The minimum direct gap and effective electron mass of crystals that contain oxygen

The minimum direct gap and effective electron mass of 13 crystals that contain oxygen were calculated with WC by means of SIESTA. The values are reported in the table below. Relaxation of the crystal structures had been carried out with PBE before the present calculations were made.

```
crystal                    minimum direct gap (eV)  electron mass (mₑ)
HfSeO5 (Pnma)                                 2.58                 0.7
BaCaSn2O6 (P4/mmm)                            0.61                 0.1
Sr2ZrTiO6 (P4/mmm)                            2.34                 0.6
CaTiO3 (cubic perovskite)                     2.30                 0.5
Ba2As2O5 (P2_1/c)                             3.06                 1.0
BaTiO3 (C222_1)                               2.12                 0.8
HfTiPb2O6 (P4/mmm)                            1.66                 0.8
BaSrTi2O6 (P4mm)                              2.33                 0.6
KInH2O2 (Amm2)                                1.29                 0.6
Mg2As2O7 (C2/m)                               2.87                 0.4
Mg2ZnCdO4 (P4mm)                              1.69                 0.2
SiGeSnO6 (P2)                                 2.61                 0.5
BaTi2SnO6 (P4mm)                              2.01                 0.8
```

Within this set of crystals, the effective electron mass shows no evident dependence on the minimum direct gap. The crystals HfTiPb2O6 and Mg2ZnCdO4 have nearly the same minimum direct gap (1.66 eV and 1.69 eV), yet their effective electron masses differ clearly (0.8 mₑ and 0.2 mₑ). Among the crystals listed, Ba2As2O5 has the largest minimum direct gap, at 3.06 eV, whereas the smallest minimum direct gap, 0.61 eV, belongs to BaCaSn2O6.